Using the unnamed code with r2SCAN, the density of states near the Fermi level, maximum shift of a host atom and defect formation energy were computed for 8 rhodium vacancies in crystals that contain rhodium. The table below summarises the results.

```
crystal    crystal structure                                                 defect  DOS within 0.4 eV of the Fermi level (states/eV per atom)  max. shift of a host atom (Å)  defect formation energy (eV)
ThAlRh                 P-62m   Rh vacancy (next to 6 Al and 3 Th), cell of 26 atoms                                                       0.65                           0.08                          3.56
LaLuRh6B4             P6/mmm                           Rh vacancy, cell of 35 atoms                                                       0.36                           0.14                          2.78
RhRu3                  P-6m2                           Rh vacancy, cell of 35 atoms                                                       0.90                           0.04                          2.38
Rh                  P6_3/mmc             Rh vacancy (site 2 of 2), cell of 35 atoms                                                       1.46                           0.05                          1.90
HfRh3             Cu3Au type                           Rh vacancy, cell of 31 atoms                                                       0.89                           0.04                          1.58
PtRh                    R-3m                           Rh vacancy, cell of 31 atoms                                                       1.51                           0.07                          1.21
CaRh2            cubic Laves                           Rh vacancy, cell of 23 atoms                                                       0.83                           0.08                          0.79
Pt5Rh3                I4/mmm  Rh vacancy (next to 10 Pt and 2 Rh), cell of 31 atoms                                                       1.52                           0.06                          0.78
```

A lower defect formation energy was usually found in the crystals whose density of states near the Fermi level was higher. One exception was the Rh vacancy in Rh, whose density of states near the Fermi level of 1.46 states/eV per atom was higher than the 0.83 states/eV per atom of the Rh vacancy in CaRh2, while its defect formation energy, 1.90 eV, was higher than that of the Rh vacancy in CaRh2, 0.79 eV. No crystal in the table exceeded the Rh vacancy in ThAlRh in defect formation energy (3.56 eV), and none fell below the Rh vacancy in Pt5Rh3 (0.78 eV). All defects were treated as neutral, and their energies referred to atoms exchanged with the pure elements.